The table gives calculated values of the band gaps for 12 crystals of 5 elements. The calculations were done in the unnamed code with HSE06. The crystal structures used here had been relaxed beforehand with a different method, PBE. The mean atomic mass in the table is not a result of the calculations. It follows directly from the formula of each crystal.

| crystal | structure | band gap (eV) | mean atomic mass (u) |
|---|---|---|---|
| NaSrLaTeO6 | F-43m | 5.12 | 47.31 |
| YScAl2In4N8 | Fmm2 | 1.50 | 47.45 |
| NaLaTi4Pb2O12 | P-42m | 2.93 | 47.99 |
| SrZrTiPbO6 | I-4 | 3.78 | 52.99 |
| MgTiGeSnO6 | R3 | 2.30 | 35.95 |
| Zr2Hf2NbVN6 | P3m1 | 0.00 | 63.94 |
| BaSrTiPbO6 | Pmm2 | 2.52 | 57.60 |
| Al3Ga2InTe4S4 | Pm | 0.00 | 69.56 |
| Mg2ZnCd3Se5S | P3m1 | 1.87 | 73.18 |
| CsRbP2H4O8 | Pm | 6.72 | 25.77 |
| BaSrZrHfO6 | Pmmm | 4.92 | 59.07 |
| AlGaInTe2S2 | Pm | 0.00 | 75.84 |

The 7 crystals that contain oxygen have a mean band gap of 4.04 eV, while the others have a mean band gap of 0.67 eV. Crystals with a larger band gap mostly have a lower mean atomic mass, although this is a tendency and not a strict rule. An exception is BaSrZrHfO6: its band gap is larger than that of YScAl2In4N8 (4.92 eV against 1.50 eV), yet its mean atomic mass is higher (59.07 u against 47.45 u).